The table below gives the band gap and volume per atom of 12 crystals that contain antimony, calculated with rSCAN in VASP.

| crystal | band gap (eV) | volume per atom (Å³) |
|---|---|---|
| NiSb (NiAs type) | 0.0 | 17.08 |
| TaFeSb (half-Heusler) | 1.1 | 17.22 |
| Al3Sb2As (Cmcm) | 0.0 | 21.62 |
| Hf2Sb (P4/nmm) | 0.0 | 21.75 |
| GeBiSbS4 (I-4m2) | 0.0 | 23.71 |
| NaLi2LaSb2 (P-3m1) | 0.5 | 24.67 |
| Ga2SbAs3 (P3m1) | 0.0 | 26.68 |
| GeBiSbSe4 (I-4m2) | 0.0 | 26.81 |
| Al3In2Sb4P (R3m) | 0.0 | 29.74 |
| BaCaMg4Sb4 (P2/m) | 1.1 | 30.64 |
| AlGaBiSb (Pmm2) | 0.0 | 30.85 |
| GaInSb2 (P-4m2) | 0.0 | 32.05 |

The volume per atom ranges from 17.08 Å³ for NiSb up to 32.05 Å³ for GaInSb2. In this table the band gap and the volume per atom vary without any obvious connection to one another. The 3 crystals that contain gallium have a mean volume per atom of 29.86 Å³, against 23.69 Å³ for the rest.